For this report I calculated the mean nearest-neighbour distance and band gap of 7 crystals that contain tellurium, using r2SCAN+rVV10 in the unnamed code, and the results are gathered in the table below. Unlike the other columns, the mean atomic mass comes straight from the formula rather than from the calculations.

```
crystal             mean nearest-neighbour distance (Å)  mean atomic mass (u)  band gap (eV)
Si2Te (Cmcm)                                     2.4183                  61.3            0.0
Mo2TeSeS2 (R3m)                                  2.4853                  77.1            0.6
MgZn2Te3 (P3m1)                                  2.6570                  89.6            1.9
ReMo3Te8 (Pmm2)                                  2.7013                 124.6            0.0
Ta2Re2Te7Se (P3m1)                               2.7112                 142.2            0.0
Pb3TeS2 (I4/mmm)                                 2.9623                 135.6            0.4
Pb6Te3Se2S (Pmm2)                                3.0745                 151.3            0.5
```

I could not find a clear connection between the band gap and the mean atomic mass in these results.